**Films with (100) faces: density of states near the Fermi level and mean nearest-neighbour distance**

For 9 films with (100) faces, the density of states near the Fermi level and mean nearest-neighbour distance given below were obtained from LDA calculations carried out in the unnamed code.

| crystal | crystal structure | film | DOS within 0.2 eV of the Fermi level (states/eV per atom) | mean nearest-neighbour distance (Å) |
|---|---|---|---|---|
| Ti2Ta5W7(100) | – | 11 Å, Ti at the surface | 1.087 | 2.6736 |
| TaRe(100) | Cmmm | 6.3 Å | 0.849 | 2.5624 |
| ThPd2Si2(100) | I4/mmm | 10.4 Å | 0.690 | 2.5249 |
| Ti3Ir3Se2O10(100) | – | 10 Å, Se at the surface | 0.609 | 2.0008 |
| NiGe(100) | – | 8 Å, Ge at the surface | 0.549 | 2.3219 |
| Li2FeNiO4(100) | I-4m2 | 5.9 Å | 0.537 | 1.8806 |
| Co3Pd2PtSeO5(100) | – | 13 Å, Se at the surface | 0.407 | 1.9151 |
| Ni2SiGe(100) | P2_1 | 18.2 Å | 0.384 | 2.3196 |
| Ni4Si2GeSn(100) | – | 9 Å, Sn at the surface | 0.346 | 2.3109 |

Mean nearest-neighbour distance and density of states near the Fermi level are positively correlated in this set: crystals whose mean nearest-neighbour distance is larger mostly have a higher density of states near the Fermi level. Ni4Si2GeSn(100) and Li2FeNiO4(100) run counter to this tendency. With 2.3109 Å, Ni4Si2GeSn(100) has a larger mean nearest-neighbour distance than Li2FeNiO4(100) with 1.8806 Å, but a lower density of states near the Fermi level: 0.346 states/eV per atom compared with 0.537 states/eV per atom.